This table gives the formation energy and elastic constant C12 of 19 crystals that contain antimony as calculated with rVV10 in the unnamed code. The mean atomic mass is given for reference and is obtained from the formula alone.

| crystal | structure | formation energy (eV/atom) | mean atomic mass (u) | C12 (GPa) |
|---|---|---|---|---|
| Ga4BiSb3 | I4mm | 0.0326 | 107 | 37.0 |
| Ge2Sb2Te5 | P-3m1 | −0.1133 | 114 | 17.9 |
| GeBi2Sb2Te7 | P-3m1 | −0.1612 | 136 | 18.2 |
| Sb2TeSe2 | R-3m | −0.1817 | 106 | 24.5 |
| GeSb2Te2Se2 | R3m | −0.1817 | 104 | 23.6 |
| Bi5SbTe7Se2 | P3m1 | −0.2419 | 148 | 20.5 |
| SnSb2Te2Se2 | R3m | −0.2496 | 111 | 22.0 |
| Bi5SbTe3Se3 | P3m1 | −0.2643 | 149 | 22.1 |
| NbSbSe4 | P-6m2 | −0.3226 | 88 | 37.3 |
| Bi2Sb2S3 | R-3m | −0.3541 | 108 | 30.4 |
| PbSb2Te2S2 | R-3m | −0.3544 | 110 | 23.1 |
| ScGe2SbTe5 | P3m1 | −0.4023 | 106 | 22.4 |
| ScGeSnSbTe5 | P3m1 | −0.4399 | 111 | 21.5 |
| InGe2SbS5 | P3m1 | −0.4561 | 60 | 45.1 |
| TaSbS4 | P-6m2 | −0.5248 | 72 | 46.4 |
| Sc2GeSb2Te7 | P3m1 | −0.5526 | 108 | 21.5 |
| ScSbTe2Se | R3m | −0.6762 | 100 | 24.8 |
| ScSn2SbSe5 | P3m1 | −0.7189 | 89 | 27.6 |
| Sc5InSbN5 | P3m1 | −1.2825 | 44 | 88.6 |

Crystals with a higher elastic constant C12 tend to have a lower mean atomic mass. Compare Bi2Sb2S3 with GeSb2Te2Se2: although Bi2Sb2S3 has the higher elastic constant C12, 30.4 GPa as opposed to 23.6 GPa, its mean atomic mass (108 u) is higher than that of GeSb2Te2Se2 (104 u). Close agreement in elastic constant C12 between Bi5SbTe3Se3 and ScGe2SbTe5, at 22.1 GPa and 22.4 GPa, is not matched in mean atomic mass, which comes to 149 u and 106 u respectively.